# Band gap and electron affinity of films with (010) faces

Here are calculated values for 10 films with (010) faces, covering band gap and electron affinity, obtained with r2SCAN using VASP.

```
crystal             crystal structure    film  band gap (eV)  electron affinity (eV)
ScOF(010)                      P2_1/c   7.7 Å            3.1                     0.8
Na2HfZnO4(010)                   C2/m   6.3 Å            2.8                     2.3
AlBN2(010)                     Pmc2_1   5.0 Å            2.7                     3.6
Al2Se3(010)                        Cc   6.7 Å            2.6                     3.6
HfSiO4(010)                      Cmmm  13.1 Å            2.2                     5.3
Ca2PbO4(010)                     Pbam  14.6 Å            2.0                     3.2
Ge2SiN4(010)                   P2_1/m   6.0 Å            1.8                     4.6
InAlN2(010)                        Cm   6.6 Å            1.5                     4.0
Al3Ga3Sb2As3P(010)                 Cm  18.4 Å            1.0                     4.1
AlGa3As2P2(010)                    Cm   5.9 Å            0.6                     4.9
```

Looking at the electron affinity, the extremes are HfSiO4(010) at 5.3 eV and ScOF(010) at 0.8 eV. On the whole, a larger electron affinity goes along with a smaller band gap in this set.

One pair that goes against the trend is HfSiO4(010) and InAlN2(010). The electron affinity is 5.3 eV for HfSiO4(010) and 4.0 eV for InAlN2(010), while the band gap is 2.2 eV and 1.5 eV, so the band gap of HfSiO4(010) is larger despite its larger electron affinity. Taking only the 4 crystals that contain oxygen, the average electron affinity is 2.9 eV, compared with 4.1 eV for those that do not.